The following table covers 6 crystals that contain sulfur. Their effective electron masses are not measured values but results of LAK calculations that I carried out with VASP 6.6.1. Before these calculations, I relaxed the crystal structures with HSE06. The mean atomic mass in the table is not a result of the calculations but follows from the chemical formula.

```
crystal,electron mass (mₑ),mean atomic mass (u)
CdAg2SnTe3S (Cm),0.10,107.7
Cd4Te2SeS (Cm),0.12,102.0
Cd4TeSeS2 (Cm),0.14,90.0
Mg5HgSe2S4 (P3m1),0.29,50.7
SrAg2S2 (I4_1/amd),0.30,73.5
Ag3TeC3S2N3 (Cm),0.52,49.4
```

Where one crystal has a larger effective electron mass than another, its mean atomic mass is in most cases lower. The tendency does not hold for SrAg2S2 and Mg5HgSe2S4. The effective electron mass is 0.30 mₑ for SrAg2S2 and 0.29 mₑ for Mg5HgSe2S4, so it is larger for SrAg2S2, whereas the mean atomic mass of SrAg2S2 (73.5 u) is higher than that of Mg5HgSe2S4 (50.7 u).